The calculations used PBEsol as implemented in GPAW. They were carried out for 9 crystals of space group P3m1. The table gives the resulting density and density of states near the Fermi level. Unlike the other columns, the mean atomic mass is fixed by the formula.

```
crystal	density (g/cm³)	DOS within 0.2 eV of the Fermi level (states/eV per atom)	mean atomic mass (u)
VSiC2	3.94	0.42	25.8
Si3SnPbC3	5.87	0.25	55.8
ZrVSnC	6.05	1.16	68.2
Pb2PH	8.18	0.26	111.6
Ta2NbSiC4	8.49	0.37	66.4
Nb2Mo2As3C	8.62	0.42	76.8
TiTa3Al2C2	9.91	0.34	83.6
ZrNbWC3	10.00	0.36	67.3
HfWB	14.28	0.79	124.4
```

Crystals with a higher density mostly have a higher mean atomic mass as well. ZrNbWC3 and Pb2PH go against this tendency. ZrNbWC3 has the higher density, 10.00 g/cm³ against 8.18 g/cm³. Yet its mean atomic mass is lower, 67.3 u against 111.6 u. The heavier atoms of Pb2PH would raise its density. Their larger volume lowers it more. The volumes per atom are 22.66 Å³ for Pb2PH and 11.18 Å³ for ZrNbWC3. This accounts for Pb2PH being the less dense crystal. Sorted by density, the table starts with VSiC2 at 3.94 g/cm³. It ends with HfWB at 14.28 g/cm³.